### Table of maximum atomic spin moment and density of states near the Fermi level for point defects in crystals that contain nickel

For 6 point defects in crystals that contain nickel, the maximum atomic spin moment and density of states near the Fermi level were calculated with PBE in CP2K 2026.2 and are given in the table. All structures had been relaxed with PBEsol before the values were calculated.

```
crystal     crystal structure                                             defect  max. spin moment of an atom (μB)  DOS within 0.4 eV of the Fermi level (states/eV per atom)
Al5Ni3                   C2/m                                           16.7% Fe                              1.90                                                      0.486
Al3CoNiIr                P4mm                                           16.7% Ge                              0.65                                                      0.378
Al2CoNi                  Pmma                Co-on-Ni antisite, cell of 32 atoms                              0.50                                                      0.538
CaHfNi10               P6/mmm                                             10% Cd                              0.30                                                      0.970
NiCu8Pt3                 Pmmm                                           12.5% Co                              0.00                                                      0.900
TiNiBi2Se6                 R3  Ti-on-Bi antisite (site 2 of 2), cell of 30 atoms                              0.00                                                      0.591
```

Crystals with a higher density of states near the Fermi level tend to have a smaller maximum atomic spin moment. An exception is CaHfNi10 with 10% Cd: its density of states near the Fermi level is higher than that of the Ti-on-Bi antisite in TiNiBi2Se6 (0.970 states/eV per atom against 0.591 states/eV per atom), yet its maximum atomic spin moment is larger (0.30 μB against 0.00 μB). Among the crystals listed, the density of states near the Fermi level is highest for CaHfNi10 with 10% Cd at 0.970 states/eV per atom and lowest for Al3CoNiIr with 16.7% Ge at 0.378 states/eV per atom.